Elastic constant C13 and Poisson's ratio of crystals of space group P6_3mc

We used UPET with PET-OMat-S+D3(BJ) to calculate the elastic constant C13 and Poisson's ratio of 15 crystals of space group P6_3mc. The table shows the values.

| crystal | C13 (GPa) | Poisson's ratio |
|---|---|---|
| Ga2InP3 | 36.78 | 0.27 |
| GaInS2 | 12.29 | 0.28 |
| ZrSiC2 | 95.88 | 0.36 |
| InSe | 13.49 | 0.28 |
| GaInSe2 | 11.80 | 0.28 |
| ZnPbTe2 | 12.26 | 0.32 |
| NbInC2 | 87.37 | 0.37 |
| In3As2P | 30.55 | 0.30 |
| GeSeS | 15.41 | 0.27 |
| VInC2 | 94.55 | 0.38 |
| Ga2TeSe | 8.88 | 0.26 |
| TaInC2 | 91.30 | 0.37 |
| AlSe | 8.60 | 0.24 |
| In2SbI | 6.60 | 0.31 |
| GaSe | 9.59 | 0.25 |

The Poisson's ratio is highest for VInC2 and lowest for AlSe. Crystals with a higher elastic constant C13 mostly have a higher Poisson's ratio as well.

Compare Ga2InP3 and In2SbI. The elastic constant C13 is 36.78 GPa for Ga2InP3 and 6.60 GPa for In2SbI. The Poisson's ratio of Ga2InP3, 0.27, is nevertheless lower than that of In2SbI, 0.31. The mean Poisson's ratio is 0.37 over the 4 crystals that contain carbon and 0.28 over the remaining ones.